The table below lists the isotopically pure lattice thermal conductivity at 300 K, band gap and shear modulus of 6 crystals that contain zinc, as calculated with r2SCAN in the unnamed code.

```
crystal                   lattice thermal conductivity at 300 K, single isotopes (W/(m K))  band gap (eV)  shear modulus (GPa)
MgZnO2 (Pmc2_1)                                                                      35.51            2.7                46.18
Zn2SiGeAs4 (I-4)                                                                     19.98            1.0                46.09
ZnCu2GeTe4 (I-42m)                                                                   10.44            0.0                26.05
ZnCdSeS (Pmm2)                                                                        9.75            1.5                22.47
KZnF3 (cubic perovskite)                                                              3.30            4.6                39.88
HgZnTe2 (P-4m2)                                                                       1.85            0.5                18.36
```

In general, the isotopically pure lattice thermal conductivity at 300 K is higher where the shear modulus is higher. A counterexample is KZnF3, whose shear modulus (39.88 GPa) is higher than that of ZnCu2GeTe4 (26.05 GPa) but whose isotopically pure lattice thermal conductivity at 300 K (3.30 W/(m K)) is lower than the value for ZnCu2GeTe4 (10.44 W/(m K)).